Computed volume per atom and density of crystals that contain tellurium

This entry records volume per atom and density of 6 crystals that contain tellurium. The values were calculated with TPSSh, using VASP 6.6.1. The mean atomic mass needed no calculation beyond the formula.

```json
[
  {"crystal": "ZnCu2GeTe2Se2 (P1)", "volume per atom (Å³)": 24.4, "density (g/cm³)": 5.8, "mean atomic mass (u)": 84.8},
  {"crystal": "NaGaTe2 (I-42d)", "volume per atom (Å³)": 34.2, "density (g/cm³)": 4.2, "mean atomic mass (u)": 87.0},
  {"crystal": "ZnCu2GeTe4 (I-4)", "volume per atom (Å³)": 27.1, "density (g/cm³)": 5.9, "mean atomic mass (u)": 96.9},
  {"crystal": "NaGa2AgTe4 (I-4)", "volume per atom (Å³)": 32.8, "density (g/cm³)": 4.9, "mean atomic mass (u)": 97.6},
  {"crystal": "GaAgTe2 (I-42d)", "volume per atom (Å³)": 30.9, "density (g/cm³)": 5.8, "mean atomic mass (u)": 108.2},
  {"crystal": "AlCd2AgTe4 (I-42m)", "volume per atom (Å³)": 33.2, "density (g/cm³)": 5.4, "mean atomic mass (u)": 108.8}
]
```

Of the crystals listed, ZnCu2GeTe4 had the highest density, 5.9 g/cm³, and NaGaTe2 the lowest density, 4.2 g/cm³. A tendency showed between volume per atom and density: as one rose, the other mostly fell. ZnCu2GeTe4 and ZnCu2GeTe2Se2 did not fit the tendency. ZnCu2GeTe4 had the larger volume per atom, 27.1 Å³ against 24.4 Å³, and still the higher density, 5.9 g/cm³ against 5.8 g/cm³. Crystals that contain gallium, 3 in all, averaged 5.0 g/cm³ in density, against 5.7 g/cm³ for the remaining ones.

Some of the crystals considered exist only on paper, and calculations of this kind do not show which of them can be made.